Band gaps in a set of crystals that contain carbon

Using VASP with HSE06, we calculated the band gaps for 17 crystals that contain carbon. The table shows what came out. The calculations start from structures that had already been relaxed with LDA. Unlike the other columns, the mean atomic mass is not calculated here but taken from the formula.

```json
[
  {"crystal": "In2CO (P-6m2)", "band gap (eV)": 0.0, "mean atomic mass (u)": 64},
  {"crystal": "Al2CS (P3m1)", "band gap (eV)": 2.5, "mean atomic mass (u)": 25},
  {"crystal": "TiSi4C5 (R3m)", "band gap (eV)": 1.8, "mean atomic mass (u)": 22},
  {"crystal": "Si2CO6 (C222)", "band gap (eV)": 7.9, "mean atomic mass (u)": 18},
  {"crystal": "Al2CO (P-6m2)", "band gap (eV)": 3.2, "mean atomic mass (u)": 20},
  {"crystal": "HfSi7C8 (P3m1)", "band gap (eV)": 1.7, "mean atomic mass (u)": 29},
  {"crystal": "SnC (wurtzite)", "band gap (eV)": 2.0, "mean atomic mass (u)": 65},
  {"crystal": "SiC (zinc blende)", "band gap (eV)": 2.2, "mean atomic mass (u)": 20},
  {"crystal": "Ga2CS (R3m)", "band gap (eV)": 1.7, "mean atomic mass (u)": 46},
  {"crystal": "In2CS (R3m)", "band gap (eV)": 0.5, "mean atomic mass (u)": 68},
  {"crystal": "CO2 (Fd-3m)", "band gap (eV)": 6.0, "mean atomic mass (u)": 15},
  {"crystal": "TiSi7C8 (P3m1)", "band gap (eV)": 1.5, "mean atomic mass (u)": 21},
  {"crystal": "HfC (P6_3mc)", "band gap (eV)": 0.0, "mean atomic mass (u)": 95},
  {"crystal": "Y3C2Br (P-3m1)", "band gap (eV)": 0.8, "mean atomic mass (u)": 62},
  {"crystal": "Si2Ge2SnC (P3m1)", "band gap (eV)": 0.2, "mean atomic mass (u)": 55},
  {"crystal": "TiSi8SnC10 (Pm)", "band gap (eV)": 2.2, "mean atomic mass (u)": 26},
  {"crystal": "Na2PdC2 (P-3m1)", "band gap (eV)": 1.5, "mean atomic mass (u)": 35}
]
```

The mean band gap is 4.3 eV for the 4 crystals that contain oxygen and 1.4 eV for those that do not. Crystals with a larger band gap mostly have a lower mean atomic mass. SnC and TiSi7C8 go against this. Although SnC has the larger band gap of the two, 2.0 eV against 1.5 eV, its mean atomic mass is higher, 65 u against 21 u.